We calculated elastic constant C12, formation energy and mean nearest-neighbour distance for 21 crystals of space group I4/mmm. The method was PET-OMat-S, and the program was UPET 0.3.1. No calculation was needed for the mean atomic mass. The formula gives it.

```
crystal	C12 (GPa)	formation energy (eV/atom)	mean nearest-neighbour distance (Å)	mean atomic mass (u)
HgPb4Se5	39.75	-0.45	3.01	142.42
Sn5Te4S	43.23	-0.29	3.06	113.60
K5Sr2Bi3	9.90	-0.53	3.64	99.77
LaMn4In8	129.58	-0.06	2.82	98.25
Ta2WC3	256.31	-0.33	2.20	96.96
Ba2HfSe2S2	28.48	-1.89	2.77	96.46
CaMnBiAs	23.72	-0.44	2.87	94.73
TiMo8	148.02	-0.08	2.72	90.61
Zr2Hf3N5	208.46	-1.81	2.25	78.80
Hf2VN3	207.75	-1.55	2.16	74.99
Hf2TiC3	140.19	-0.91	2.22	73.48
InCo2Ni	153.55	0.15	2.62	72.84
Ir2RuSi6	129.12	-0.43	2.46	72.67
LaMn4Ga8	55.82	-0.27	2.67	70.50
TaAl3	106.21	-0.32	2.73	65.47
Co2Ni	53.70	0.00	2.46	58.85
Zn2AlCo3	50.51	-0.18	2.48	55.76
NiRu2Si6	141.52	-0.33	2.41	47.70
Al2Cu	97.68	-0.10	2.64	39.17
Y2Sc3N5	75.28	-1.84	2.26	38.27
NbV4C5	183.45	-0.43	2.06	35.67
```

- As a tendency, a higher elastic constant C12 goes with a smaller mean nearest-neighbour distance.
- LaMn4In8 and Zn2AlCo3 go against the tendency. The elastic constant C12 is higher for LaMn4In8, at 129.58 GPa against 50.51 GPa. Its mean nearest-neighbour distance is still larger, at 2.82 Å against 2.48 Å.
- Averaged over the 3 crystals that contain carbon, the elastic constant C12 is 193.32 GPa. The remaining crystals give 94.57 GPa.